## Table of point defects in crystals that contain manganese with density of states near the Fermi level and maximum atomic spin moment

The table below lists the density of states near the Fermi level and maximum atomic spin moment of 10 point defects in crystals that contain manganese, all calculated with LDA in FLEUR. Before these calculations, the structures had been relaxed with a different method, PBEsol.

| crystal | crystal structure | defect | DOS within 0.4 eV of the Fermi level (states/eV per atom) | max. spin moment of an atom (μB) |
|---|---|---|---|---|
| Mn3Ge | Cu3Au type | Ge vacancy, cell of 31 atoms | 1.37 | 1.7 |
| MnPt3 | Cu3Au type | 25% Co | 1.09 | 3.6 |
| Mn3Si | Fm-3m | 16.7% Co | 0.82 | 2.0 |
| Mn2CoNiP2 | P2_1/m | 25% Fe | 0.76 | 2.2 |
| MnNiP | P-62m | 16.7% Se | 0.76 | 2.0 |
| Mn2AlB2 | Cmmm | 25% C | 0.74 | 0.6 |
| Mn6Ni16Ge7 | Fm-3m | Pb-doped, cell of 29 atoms | 0.69 | 3.5 |
| Mn2MoSi | Heusler | Mn-on-Si antisite, cell of 32 atoms | 0.61 | 0.8 |
| Mn2NiPdSb2 | R3m | 25% V, +2% biaxial strain in the (0001) plane | 0.53 | 3.7 |
| MnB2 | P6/mmm | Cr-doped, cell of 24 atoms | 0.38 | 2.0 |

The highest density of states near the Fermi level in the table belongs to the Ge vacancy in Mn3Ge (1.37 states/eV per atom). The lowest belongs to Cr-doped MnB2 (0.38 states/eV per atom). There is no clear trend linking density of states near the Fermi level and maximum atomic spin moment among the entries here.